Calculated band gap, effective electron mass and effective hole mass for crystals of space group P3m1

The table below lists the band gap, effective electron mass and effective hole mass of 9 crystals of space group P3m1, all calculated with PBE in VASP 6.6.1.

```
crystal      band gap (eV)  electron mass (mₑ)  hole mass (mₑ)
Zn8Se3S5             1.338               0.137           0.397
CuAuI2               0.298               0.068           0.206
ScGaIn2N4            0.824               0.141           0.650
Tl9SbAs2S9           1.360               0.522           1.063
BaSr2Ti3O9           2.256               1.016           1.340
Zn3Be2Hg3S8          0.344               0.125           0.424
SrLiLaTi3O9          2.188               0.977           1.410
Mg3Cd3Se2S4          1.247               0.176           0.484
Mg3Zn3TeS5           0.473               0.189           0.306
```

The effective electron mass and the band gap broadly move together here. Where the effective electron mass is larger, the band gap is mostly larger too. An example that breaks the trend is Mg3Zn3TeS5, which has a larger effective electron mass than Zn8Se3S5 (0.189 mₑ and 0.137 mₑ) but a band gap that is smaller (0.473 eV and 1.338 eV). Among these crystals, CuAuI2 has the smallest effective electron mass, 0.068 mₑ, while BaSr2Ti3O9 has the largest effective electron mass, 1.016 mₑ.

These results do not establish that all of the crystals can be made. Some of them have so far existed only on paper.